For this entry we calculated the maximum atomic spin moment and maximum gap near the Fermi level of 12 point defects in crystals that contain tin, using PBEsol as implemented in Quantum ESPRESSO.

| crystal | crystal structure | defect | max. spin moment of an atom (μB) | max. gap near the Fermi level (eV) |
|---|---|---|---|---|
| MnSnO4 | P2/m | O vacancy (3-fold site), cell of 23 atoms | 2.469 | 0.21 |
| ZnSnO3 | R3c | Au-doped, cell of 40 atoms | 0.446 | 0.82 |
| GeSnO4 | Pmn2_1 | Sn vacancy, cell of 23 atoms | 0.578 | 0.98 |
| HfSn3O8 | C222 | 4.17% N | 0.681 | 1.07 |
| SnO2 | P1 | 6.25% N | 0.713 | 1.08 |
| ZnCdSn2O6 | R3 | Al-doped, cell of 40 atoms | 0.091 | 1.32 |
| Cs2SnBr6 | Fm-3m | 16.7% Se | 0.469 | 1.79 |
| WSnO5 | Pm | Ta-doped, cell of 28 atoms | 0.150 | 1.81 |
| Mg2SiSnN4 | I-4 | Mg-on-Si antisite, cell of 32 atoms | 0.268 | 1.97 |
| BaSnO3 | cubic perovskite | Sn vacancy, cell of 34 atoms | 0.379 | 2.02 |
| Si2SnO6 | C2 | Ga-doped, cell of 36 atoms | 0.123 | 3.31 |
| Mg2SiSnO6 | R3 | Mg-on-Sn antisite, cell of 40 atoms | 0.189 | 3.55 |

There is a rough trend in the table: a larger maximum gap near the Fermi level mostly comes with a smaller maximum atomic spin moment. An exception to watch for is the Sn vacancy in BaSnO3. Its maximum gap near the Fermi level of 2.02 eV is above the 1.32 eV of Al-doped ZnCdSn2O6, and still its maximum atomic spin moment (0.379 μB) is larger than that of Al-doped ZnCdSn2O6 (0.091 μB).

Averaged over the 3 crystals that contain silicon, the maximum gap near the Fermi level is 2.94 eV, compared with 1.23 eV for the remaining ones. No crystal in the table has a maximum gap near the Fermi level above that of the Mg-on-Sn antisite in Mg2SiSnO6 (3.55 eV) or below that of the O vacancy in MnSnO4 (0.21 eV).